Calculations with LDA in CP2K provided the work function and mean nearest-neighbour distance for the 11 films with (100) faces in the following table.

```
crystal          crystal structure                     film  work function (eV)  mean nearest-neighbour distance (Å)
VO2(100)                  P4_2/mnm                    6.8 Å                 5.9                               1.7973
CoNiSi4(100)                P4/nmm                    7.5 Å                 5.2                               2.2742
CuSe2(100)                    Pnnm                    9.9 Å                 5.1                               2.3770
NiSi(100)                        –   8 Å, Si at the surface                 4.9                               2.2407
ZrGe(100)                NiAs type                    3.8 Å                 4.6                               2.6232
TiAl4(100)                    C2/m                   10.9 Å                 4.5                               2.6752
InBi(100)                        –  12 Å, Bi at the surface                 4.4                               3.0291
MgAg3(100)                       –   8 Å, Mg at the surface                 4.4                               2.8212
TiSi2(100)                    Fddd                    6.0 Å                 4.2                               2.4573
Al6Ga(100)                    C2/m                    9.4 Å                 4.1                               2.7447
La2Co2SiSn(100)                  –   8 Å, Sn at the surface                 3.5                               2.4720
```

Crystals with a larger work function mostly have a smaller mean nearest-neighbour distance. Compared with La2Co2SiSn(100), InBi(100) has the larger work function (4.4 eV against 3.5 eV), but its mean nearest-neighbour distance, 3.0291 Å, is larger than the 2.4720 Å of La2Co2SiSn(100). At 3.0291 Å, the mean nearest-neighbour distance of InBi(100) is the largest in the table, while VO2(100) has the smallest, 1.7973 Å.